Here we give the mean nearest-neighbour distance and formation energy of 11 crystals that contain selenium. The values come from PBEsol calculations in Quantum ESPRESSO.

```
crystal,structure,mean nearest-neighbour distance (Å),formation energy (eV/atom)
ZrTiSe4,P2_1/m,2.6018,-1.1533
KLiH2Se2,P-4m2,2.0104,-0.5292
PdSeS,Pca2_1,2.2783,-0.2920
CdHgTeSe,Pmm2,2.7016,-0.2935
Pb4TeSe2S,I4/mmm,2.9976,-0.4739
Sn2Pb2SeS3,Cm,2.9027,-0.5039
MnCdSe2,R-3m,2.7070,-0.3671
InSe,rock salt,2.9014,-0.4406
NbVMo2Se8,P2/m,2.4808,-0.5221
RbNaSe,half-Heusler,3.2377,-0.9597
AlGaSe3,R-3c,2.3950,-0.5219
```

The formation energy is highest for PdSeS (-0.2920 eV/atom) and lowest for ZrTiSe4 (-1.1533 eV/atom). We see no clear link between the formation energy and the mean nearest-neighbour distance in these data.